Here we collect calculated maximum atomic spin moments for 10 crystals that contain sulfur. The calculations used HSE06 and were run in VASP. Before these calculations, the structures were relaxed with a different method, rev-vdW-DF2. Unlike the other columns, the mean atomic mass follows from the chemical formula and needs no calculation.

```
crystal	structure	max. spin moment of an atom (μB)	mean atomic mass (u)
MnNiP2S6	C2	4.427	37
FeC2S2N2	C2/m	3.590	25
CrPS3	C2/m	3.254	36
CrPS4	C2/m	3.061	35
Ti2CrSe4S2	P3m1	3.059	59
ZrTiVS6	P3m1	1.269	42
VSn3SeS7	P3m1	1.236	59
Re4Te7S	P3m1	1.168	139
Ni2SbPS6	P31m	1.168	46
V2WMoS8	P-6m2	1.140	53
```

Crystals with a larger maximum atomic spin moment mostly have a lower mean atomic mass, though this is a tendency and not a strict rule. Compare Ti2CrSe4S2 with Ni2SbPS6. Although Ti2CrSe4S2 has the larger maximum atomic spin moment (3.059 μB versus 1.168 μB), its mean atomic mass of 59 u is higher than the 46 u of Ni2SbPS6. Likewise, MnNiP2S6 has a larger maximum atomic spin moment than CrPS4 (4.427 μB and 3.061 μB), but its mean atomic mass is higher than that of CrPS4: 37 u for MnNiP2S6 compared with 35 u for CrPS4. Of all the crystals listed, MnNiP2S6 has the largest maximum atomic spin moment, at 4.427 μB. The smallest value belongs to V2WMoS8, at 1.140 μB. Averaged over the 3 crystals that contain vanadium, the maximum atomic spin moment is 1.215 μB. For the remaining crystals the mean is 2.818 μB.